### Point defects in crystals that contain oxygen, calculated gap between filled and empty levels and change in volume per atom

The table below lists the gap between filled and empty levels and change in volume per atom of 6 point defects in crystals that contain oxygen, calculated at the PBE0 level with the unnamed code.

```
crystal   crystal structure                      defect  gap between filled and empty levels (eV)  change in volume (%)
SrRuTeO6               P312   F-doped, cell of 27 atoms                                      2.17                  1.32
CaTiGeO5               C2/c  Ga-doped, cell of 32 atoms                                      0.00                  1.28
Y2CN2O2            P6_3/mmc  Si-doped, cell of 42 atoms                                      4.03                  1.80
CaGe2O5                Pbam   B-doped, cell of 32 atoms                                      2.82                  1.12
ZrO2               P4_2/nmc  Pd-doped, cell of 48 atoms                                      4.36                  0.79
CaTa4O11             P6_322  Zr-doped, cell of 32 atoms                                      2.84                  2.26
```

At the top of the range for change in volume per atom is Zr-doped CaTa4O11, with 2.26 %. At the bottom is Pd-doped ZrO2, with 0.79 %. In this table there is no clear relationship between change in volume per atom and gap between filled and empty levels.